# Calculated formation energy, bulk modulus and shear modulus of crystals of three elements

This table holds calculated formation energy, bulk modulus and shear modulus for 8 crystals of three elements. The method is WC, and the program is SIESTA 5.4.2.

```
crystal   structure  formation energy (eV/atom)  bulk modulus (GPa)  shear modulus (GPa)
FeRuS4         P2/m                       −0.80              174.02                122.6
Y2AuO4       I4/mmm                       −2.61              150.42                 33.2
ZnCd3O4       P-43m                       −1.17              118.99                 17.7
Al2InF9       P-3m1                       −3.17              102.57                 51.0
KTiS2         P-3m1                       −1.57               66.64                 39.3
GaAlSb2        P3m1                       −0.12               52.76                 29.2
Sr3SnO        Pm-3m                       −1.75               51.46                 40.9
Na3BrCl2       Immm                       −1.87               23.15                 13.6
```

The formation energy is highest for GaAlSb2, at −0.12 eV/atom, and lowest for Al2InF9, at −3.17 eV/atom. Here formation energy says little about bulk modulus.